## Sheets that contain tin: minimum direct gap, mean nearest-neighbour distance and layer spacing

Values of minimum direct gap, mean nearest-neighbour distance and layer spacing for 13 sheets that contain tin. They were calculated in VASP 6.6.1 with r2SCAN+D3(BJ).

| crystal | form | minimum direct gap (eV) | mean nearest-neighbour distance (Å) | layer spacing (Å) |
|---|---|---|---|---|
| BaSnF4 | 2 layers | 3.813 | 2.321 | 10.90 |
| SnO2 | 5 layers | 2.583 | 2.095 | 4.41 |
| ZrSn2S6 | 2 layers | 1.685 | 2.560 | 5.97 |
| PtSnS4 | 2 layers | 1.595 | 2.422 | 5.69 |
| Hf2Sn2Se5S3 | 2 layers | 1.581 | 2.608 | 6.18 |
| GeSn3S8 | 2 layers | 1.535 | 2.500 | 5.97 |
| Zr2PtSnS8 | 2 layers | 1.432 | 2.466 | 5.81 |
| SnSeS | turned 180°, Se over S | 1.417 | 2.626 | 6.86 |
| HfSnSe2S2 | 2 layers | 1.087 | 2.597 | 6.13 |
| TiSn2Se6 | 2 layers | 0.769 | 2.632 | 6.18 |
| TiSn2Se3S3 | 2 layers | 0.748 | 2.527 | 6.06 |
| GeSnSe3S | 2 layers | 0.618 | 2.541 | 6.10 |
| ZrSn3Se8 | 2 layers | 0.600 | 2.698 | 6.23 |

Minimum direct gap ranges from 0.600 eV for ZrSn3Se8 to 3.813 eV for BaSnF4. A larger minimum direct gap mostly goes with a smaller mean nearest-neighbour distance in this table. An example that breaks the trend is ZrSn2S6, whose minimum direct gap of 1.685 eV is larger than the 1.432 eV of Zr2PtSnS8, but whose mean nearest-neighbour distance of 2.560 Å is larger than the 2.466 Å of Zr2PtSnS8. Split the table by whether the crystals contain selenium. The 7 that do have a mean minimum direct gap of 0.974 eV. The others average 2.107 eV.